Data set on crystals of three elements, with minimum direct gaps

HSEsol calculations in VASP gave the minimum direct gaps listed here for 6 crystals of three elements. The structures used here came from an earlier relaxation with PBE+D3(BJ). Mean atomic masses were taken from the formulas and were not a result of the calculations.

\begin{tabular}{lrr}
\hline
crystal & mean atomic mass (u) & minimum direct gap (eV) \\
\hline
Bi4Te3S3 (Cm) & 131.5 & 0.74 \\
WSnS4 (P-3m1) & 71.8 & 1.59 \\
Zn2PBr (R3m) & 60.4 & 0.68 \\
TiBrN (Pmmn) & 47.3 & 1.48 \\
TiCdCl6 (C2) & 46.6 & 3.18 \\
B2PN (Amm2) & 16.7 & 1.89 \\
\hline
\end{tabular}

On the whole, a larger minimum direct gap went with a lower mean atomic mass in this table. Against this tendency, Bi4Te3S3 had a larger minimum direct gap than Zn2PBr (0.74 eV and 0.68 eV) but a higher mean atomic mass (131.5 u and 60.4 u).